### Crystals that contain indium: minimum direct gaps

For 9 crystals that contain indium, the minimum direct gaps were calculated with PW91 using FLEUR and are given below. The structures used had been relaxed beforehand with PBE. Unlike the other columns, the mean atomic mass is derived directly from the formula rather than calculated.

| crystal | structure | mean atomic mass (u) | minimum direct gap (eV) |
|---|---|---|---|
| AlInO3 | Imma | 38 | 1.77 |
| In2O3 | R-3c | 56 | 1.02 |
| ScInCu2O4 | P-3m1 | 44 | 0.97 |
| YAlInN3 | I4mm | 45 | 0.87 |
| YIn2N3 | P-3m1 | 60 | 0.79 |
| InBP2 | P-4m2 | 47 | 0.50 |
| YIn2N3 | Immm | 60 | 0.47 |
| GaInP2 | P3m1 | 62 | 0.46 |
| Y2GaInN4 | P-42m | 52 | 0.46 |

For the 3 crystals that contain oxygen, the mean minimum direct gap amounts to 1.25 eV. For all others it is 0.59 eV. A larger minimum direct gap is in general accompanied by a lower mean atomic mass. An exception is formed by YIn2N3 (P-3m1) and Y2GaInN4: YIn2N3 (P-3m1) has the larger minimum direct gap (0.79 eV against 0.46 eV), yet its mean atomic mass is higher (60 u against 52 u).